# Density and volume per atom of crystals of space group P4/mmm

The density and volume per atom shown here were calculated for 8 crystals of space group P4/mmm with GPAW 26.7.0 at the PBE+D3(BJ) level.

| crystal | density (g/cm³) | volume per atom (Å³) |
|---|---|---|
| BaSrO2 | 5.5 | 19.5 |
| Cs2CuSbF6 | 4.7 | 20.1 |
| CuSe3 | 6.0 | 20.9 |
| AgSe3 | 6.7 | 21.5 |
| AuSe3 | 8.4 | 21.5 |
| BiSe3 | 7.3 | 25.3 |
| SnSb | 7.1 | 28.2 |
| Te | 6.8 | 31.0 |

- A larger volume per atom tends to come with a higher density.
- Te and AuSe3 go against this. Te has the larger volume per atom (31.0 Å³ against 21.5 Å³), yet its density, 6.8 g/cm³, is lower than that of AuSe3, 8.4 g/cm³.
- Density is the mean atomic mass divided by the volume per atom. With mass in u and volume in Å³, multiplying by 1.6605 gives g/cm³.
- Te has the largest volume per atom in the table (31.0 Å³), and BaSrO2 has the smallest volume per atom (19.5 Å³).